Ionisation energy, electron affinity and minimum direct gap of sheets that contain bromine

This table holds calculated ionisation energy, electron affinity and minimum direct gap for 12 sheets that contain bromine. The calculations used LDA and were run in GPAW.

```
crystal	form	ionisation energy (eV)	electron affinity (eV)	minimum direct gap (eV)
TiBr2	single layer	4.510	4.21	0.42
ZrBr2	single layer	4.467	3.88	0.59
SbSBr	single layer	6.038	5.51	0.73
HfBr2	single layer	4.366	3.60	0.81
GaSBr	single layer	6.375	5.09	1.40
CuBr	single layer	5.410	3.80	1.65
BiSBr	single layer	6.746	5.22	1.72
LuSBr	single layer	6.791	4.22	2.57
CdBr2	parallel, Br over Cd	7.227	4.25	2.98
PbBr2	single layer	7.025	4.46	2.99
ZnCd3Br8	single layer	7.183	3.88	3.30
ZnBr2	single layer	7.031	3.64	3.64
```

The minimum direct gap ranges from 0.42 eV for TiBr2 to 3.64 eV for ZnBr2. A larger minimum direct gap tends to go with a higher ionisation energy. This is a tendency, not a strict rule. The tendency does not hold for HfBr2 and TiBr2. Here HfBr2 has the larger minimum direct gap, 0.81 eV against 0.42 eV, but a lower ionisation energy, 4.366 eV against 4.510 eV. ZnBr2 and CdBr2 also break the trend. The minimum direct gap is larger for ZnBr2: 3.64 eV against 2.98 eV. The ionisation energy of ZnBr2 is nevertheless lower than that of CdBr2, at 7.031 eV against 7.227 eV.